**Computed minimum direct gaps for a set of crystals that contain selenium**

The minimum direct gaps in this table belong to 12 crystals that contain selenium and result from calculations with PBE+D3(BJ) in Quantum ESPRESSO. Before these calculations, another method, PBE, relaxed the structures. Unlike the other columns, the mean atomic mass comes from the chemical formula, not from a calculation.

| crystal | minimum direct gap (eV) | mean atomic mass (u) |
|---|---|---|
| ZnCd3Te2Se2 (P3m1) | 0.238 | 102.0 |
| CuSbSe2 (Pnma) | 0.623 | 85.8 |
| ZnCdSe2 (Pmc2_1) | 0.721 | 83.9 |
| Mg2Cd2TeSe3 (Pmm2) | 1.011 | 79.7 |
| Zn4TeSe2S (P3m1) | 0.375 | 72.4 |
| ZnCdSeS (P3m1) | 0.566 | 72.2 |
| Zn4Cd4SeS7 (P3m1) | 1.135 | 63.4 |
| BeCdSeS (P3m1) | 1.008 | 58.1 |
| Mg3CdSeS3 (Amm2) | 1.911 | 45.1 |
| CdSeO4 (Cmcm) | 1.971 | 42.6 |
| ZnSeO4 (Cmcm) | 2.207 | 34.7 |
| MgSeO4 (Cmcm) | 3.044 | 27.9 |

Of all entries, MgSeO4 shows the largest minimum direct gap (3.044 eV) and ZnCd3Te2Se2 the smallest (0.238 eV). As the minimum direct gap rises, the mean atomic mass tends to fall. Compare CuSbSe2 and Zn4TeSe2S: the minimum direct gap is 0.623 eV for CuSbSe2 and 0.375 eV for Zn4TeSe2S, while the mean atomic mass is 85.8 u and 72.4 u. So CuSbSe2 has the larger minimum direct gap but a higher mean atomic mass. If you average the minimum direct gap over the 3 crystals that contain oxygen, you get 2.407 eV. For the remaining crystals you get 0.843 eV.